Table of crystals with the zinc-blende structure that contain nitrogen with their density and volume per atom

I calculated the density and volume per atom for 9 crystals with the zinc-blende structure that contain nitrogen with optB88-vdW, using CP2K, and put the results in the table below. Mean atomic mass is just worked out from the formula, so it isn't a computed result like the other columns.

```
crystal  density (g/cm³)  volume per atom (Å³)  mean atomic mass (u)
InN                6.555                 16.32                    64
ZrN                5.652                 15.46                    53
HfN               10.923                 14.63                    96
NbN                6.491                 13.68                    53
TaN               12.142                 13.33                    97
TiN                4.232                 12.14                    31
GaN                5.839                 11.91                    42
AlN                3.215                 10.59                    20
FeN                6.116                  9.48                    35
```

At the top end for volume per atom is InN with 16.32 Å³. At the bottom is FeN with 9.48 Å³. As a rule, a higher mean atomic mass goes along with a larger volume per atom in this table, though it doesn't hold for every pair. TaN and ZrN go against it. The mean atomic mass of TaN is higher than that of ZrN (97 u and 53 u), but the volume per atom of TaN is smaller: 13.33 Å³ compared with 15.46 Å³. For TiN 12.14 Å³, ZrN 15.46 Å³, HfN 14.63 Å³, where only one element is replaced by the next one down its group, the volume per atom changes direction along the way.